**Computed density of states near the Fermi level and formation energy for a set of crystals that contain nitrogen**

I calculated the density of states near the Fermi level and formation energy of 10 crystals that contain nitrogen with PBE, using CP2K, and the values are collected below. Unlike the other columns, the mean atomic mass follows directly from the formula.

```
crystal	DOS within 0.2 eV of the Fermi level (states/eV per atom)	formation energy (eV/atom)	mean atomic mass (u)
Ta2SiN (P4/mmm)	0.52	-0.04	101.00
Cr3GaN (Pm-3m)	1.01	-0.25	47.94
CrMoN2 (Pmm2)	0.66	-0.37	43.99
V4CN3 (Pm-3m)	0.77	-0.92	32.23
Ta2NbCN2 (P3m1)	0.41	-0.95	82.47
HfNb2MoN4 (Cm)	0.33	-1.12	64.53
ZrHfTaNb2N5 (Imm2)	0.38	-1.38	70.65
HfCrNO (R3m)	0.42	-1.55	65.12
HfTi2CN2 (Imm2)	0.37	-1.57	52.37
ZrHf4N5 (I4/mmm)	0.31	-1.86	87.52
```

Cr3GaN has the highest density of states near the Fermi level in the table (1.01 states/eV per atom), and ZrHf4N5 has the lowest density of states near the Fermi level (0.31 states/eV per atom). Crystals with a higher formation energy mostly have a higher density of states near the Fermi level as well.

This does not hold for Ta2SiN and V4CN3. With -0.04 eV/atom against -0.92 eV/atom, Ta2SiN has the higher formation energy, yet its density of states near the Fermi level is lower: 0.52 states/eV per atom against 0.77 states/eV per atom. HfNb2MoN4 likewise does not follow the tendency when compared with HfCrNO. Its formation energy is higher (-1.12 eV/atom versus -1.55 eV/atom), but its density of states near the Fermi level is lower (0.33 states/eV per atom versus 0.42 states/eV per atom).